The table lists the density and volume per atom of 12 crystals that contain zirconium, calculated with PBE in VASP 6.6.1. PBE usually gives volumes slightly larger than measured, and so densities slightly too low.

```
crystal,density (g/cm³),volume per atom (Å³)
ZrTa3C4 (R-3m),12.18,11.63
ZrHfNbN3 (P-3m1),9.73,11.51
ZrHfTiNi3Sn3 (Cm),8.39,18.69
ZrHf2NiSi4 (Pm),7.73,16.64
ZrHfTi2N2 (Pm),7.69,14.15
ZrNb2C3 (Immm),7.35,11.80
ZrTiGe2 (Pmma),6.59,17.90
Zr3C (P6_322),6.21,19.09
ScZr2HfCu4Si8 (I4mm),5.90,15.55
ZrGeO4 (I4_1/a),5.86,10.76
Zr2Al3C4 (P6_3/mmc),4.75,12.09
SrCaZrTiO6 (P4_2/m),4.69,12.84
```

Sorting by density leaves the volume per atom without any clear pattern. Density is the mean atomic mass divided by the volume per atom. With mass in u and volume in Å³, multiplying by 1.6605 gives g/cm³.

The highest density in the table belongs to ZrTa3C4, 12.18 g/cm³, the lowest to SrCaZrTiO6, 4.69 g/cm³. For ScZr2HfCu4Si8, density 5.90 g/cm³ and volume per atom 15.55 Å³, for ZrGeO4, 5.86 g/cm³ and 10.76 Å³: close in density, clearly apart in volume per atom.